**Crystals that contain germanium: calculated densities of states near the Fermi level**

For this part of the work we calculated the densities of states near the Fermi level of 8 crystals that contain germanium, using PBE as implemented in GPAW, and the results are collected in the table below. The geometries entering these calculations come from an earlier relaxation with PBEsol. The mean atomic mass depends only on the formula, so it is not an outcome of the calculations.

```
crystal	structure	DOS within 0.2 eV of the Fermi level (states/eV per atom)	mean atomic mass (u)
Pd6SiGe2	P-6	0.211	90.21
NiPtSiGe	P4mm	0.264	88.62
Ni2SiGe	P2_1/m	0.265	54.53
PdGe	Pnma	0.290	89.53
PdPtGe2	P2_1	0.296	111.69
HfTiSi3Ge	C2	0.346	63.87
TiGe2	Fddd	0.356	64.38
PdIrGe2	P2_1	0.535	110.97
```

Of all the entries, PdIrGe2 shows the highest density of states near the Fermi level, namely 0.535 states/eV per atom, and Pd6SiGe2 the lowest, namely 0.211 states/eV per atom. No consistent trend links the mean atomic mass to the density of states near the Fermi level across these crystals. The mean density of states near the Fermi level of the 4 crystals that contain silicon is 0.272 states/eV per atom. The crystals that remain have a mean density of states near the Fermi level of 0.369 states/eV per atom.